## Point defects in crystals that contain zirconium: maximum shift of a host atom and defect formation energy

SevenNet calculations at the SevenNet-0 level gave the maximum shift of a host atom and defect formation energy of the 7 point defects in crystals that contain zirconium listed here.

<table>
<tr><th>crystal</th><th>crystal structure</th><th>defect</th><th>max. shift of a host atom (Å)</th><th>defect formation energy (eV)</th></tr>
<tr><td>ZrHfO4</td><td>P2_1/c</td><td>Zr vacancy, cell of 35 atoms</td><td>0.3</td><td>16.035</td></tr>
<tr><td>ZrO2</td><td>P2_1/c</td><td>O vacancy (4-fold site), cell of 23 atoms</td><td>0.1</td><td>6.276</td></tr>
<tr><td>ZrTi2Pb3O9</td><td>P4mm</td><td>O vacancy (site 4 of 6), cell of 29 atoms</td><td>0.5</td><td>4.553</td></tr>
<tr><td>Zr3CN</td><td>R3c</td><td>Zr vacancy, cell of 29 atoms</td><td>0.2</td><td>3.663</td></tr>
<tr><td>Sr2ZrHfO6</td><td>Pmna</td><td>Zr-on-Hf antisite, cell of 40 atoms</td><td>0.0</td><td>0.781</td></tr>
<tr><td>ZrTiN2</td><td>P4/mmm</td><td>Zr-on-Ti antisite, +1.5% biaxial strain in the (001) plane, cell of 32 atoms</td><td>0.1</td><td>-0.051</td></tr>
<tr><td>LiZrNbCu</td><td>Pmm2</td><td>Nb-on-Li antisite (next to 2 Cu, 2 Li, 6 Nb and 1 Zr), cell of 32 atoms</td><td>0.4</td><td>-0.263</td></tr>
</table>

The defect formation energy ranges from -0.263 eV for the Nb-on-Li antisite in LiZrNbCu to 16.035 eV for the Zr vacancy in ZrHfO4. Defect formation energy and maximum shift of a host atom show no clear relation in this table. Averaged over the 4 crystals that contain oxygen, the defect formation energy is 6.911 eV. The remaining crystals average 1.116 eV. Only neutral defects are considered, and atoms are exchanged with the pure elements in computing their energies.